Crystals that contain zirconium and their minimum optical phonon frequency and maximum zone-centre phonon frequency without LO shift

The table holds 13 crystals that contain zirconium. It lists their minimum optical phonon frequency and maximum zone-centre phonon frequency without LO shift. UPET was used to compute these with PET-OMat-S. Unlike the other values, the mean atomic mass is not computed. It comes from the formula alone.

| crystal | min. optical phonon at Γ (cm⁻¹) | mean atomic mass (u) | max. phonon at Γ, no LO shift (cm⁻¹) |
|---|---|---|---|
| ZrSiC2 (R3m) | 137 | 35.83 | 749.10 |
| Zr2Co2SbP (R3m) | 124 | 75.51 | 290.11 |
| Zr2NiRuSi2 (R-3m) | 119 | 66.40 | 286.81 |
| LiZr2S4 (C2/m) | 107 | 45.38 | 355.81 |
| Zr3Hf (Cu3Au type) | 92 | 113.04 | 167.88 |
| ZrHf2TaN4 (Cmmm) | 87 | 85.65 | 520.05 |
| ZrMoTe8 (P422) | 65 | 120.80 | 208.58 |
| Zr5TaSi2C4 (P-3m1) | 56 | 61.77 | 621.22 |
| SrZrPd2As2 (R3m) | 44 | 90.25 | 225.81 |
| Zr3VO8 (Immm) | -102 | 37.72 | 751.40 |
| CaZrTe3 (P6_3/mmc) | -134 | 102.82 | 227.67 |
| ZrNbNi2Si4 (Pmmm) | -169 | 51.73 | 319.89 |
| ZrNb2Ru2N5 (Imm2) | -207 | 54.92 | 555.50 |

- The highest maximum zone-centre phonon frequency without LO shift belongs to Zr3VO8, with 751.40 cm⁻¹. The lowest belongs to Zr3Hf, with 167.88 cm⁻¹.
- The maximum zone-centre phonon frequency without LO shift mostly falls as the mean atomic mass grows. A few crystals may break this pattern.
- Compare Zr5TaSi2C4 with LiZr2S4. The mean atomic mass is higher for Zr5TaSi2C4, at 61.77 u against 45.38 u. The maximum zone-centre phonon frequency without LO shift of Zr5TaSi2C4, 621.22 cm⁻¹, is nevertheless higher than that of LiZr2S4, 355.81 cm⁻¹.
- ZrHf2TaN4 and Zr2NiRuSi2 likewise go against the tendency. The mean atomic mass of ZrHf2TaN4 (85.65 u) is higher than that of Zr2NiRuSi2 (66.40 u). Even so, the maximum zone-centre phonon frequency without LO shift of ZrHf2TaN4 (520.05 cm⁻¹) is higher than that of Zr2NiRuSi2 (286.81 cm⁻¹).

A negative value in this table stands for an imaginary phonon frequency. An imaginary frequency means that the structure is not stable in this form.